Table of minimum direct gap and ionisation energy for a set of films that contain oxygen

The table below lists the minimum direct gap and ionisation energy of 10 films that contain oxygen, as calculated with r2SCAN in VASP. Prior to these calculations, the crystal structures had been relaxed with PBEsol.

| crystal | crystal structure | film | minimum direct gap (eV) | ionisation energy (eV) |
|---|---|---|---|---|
| Mg4Sb2O(001) | I4/mmm | 21.6 Å | 0.73 | 4.367 |
| MgO2(11-20) | R-3m | 4.8 Å | 2.58 | 4.438 |
| ZrO2(001) | rutile | 4.8 Å | 3.02 | 4.866 |
| Bi2SeO2(101) | I4/mmm | 7.4 Å | 2.21 | 4.896 |
| MgZn3O4(11-20) | P3m1 | 4.9 Å | 2.34 | 6.009 |
| Li2CO3(001) | C2/c | 5.6 Å | 5.84 | 6.393 |
| Lu2Si2O7(110) | C2/m | 5.3 Å | 4.23 | 6.765 |
| NbGaO4(001) | C2/m | 18.9 Å | 3.97 | 7.205 |
| SnSiO4(010) | Pc | 10.7 Å | 3.46 | 8.347 |
| SiO2(0001) | P3_221 | 5.5 Å | 4.22 | 8.590 |

Among all entries, the minimum direct gap is largest for Li2CO3(001), with 5.84 eV, and smallest for Mg4Sb2O(001), with 0.73 eV. Where the ionisation energy is higher, the minimum direct gap is usually larger too.

One departure from the trend concerns SnSiO4(010) and Li2CO3(001). With an ionisation energy of 8.347 eV, SnSiO4(010) lies above Li2CO3(001) at 6.393 eV, but its minimum direct gap, 3.46 eV, is smaller than that of Li2CO3(001), 5.84 eV. The 3 crystals that contain magnesium have a mean minimum direct gap of 1.88 eV, compared with 3.85 eV for the others.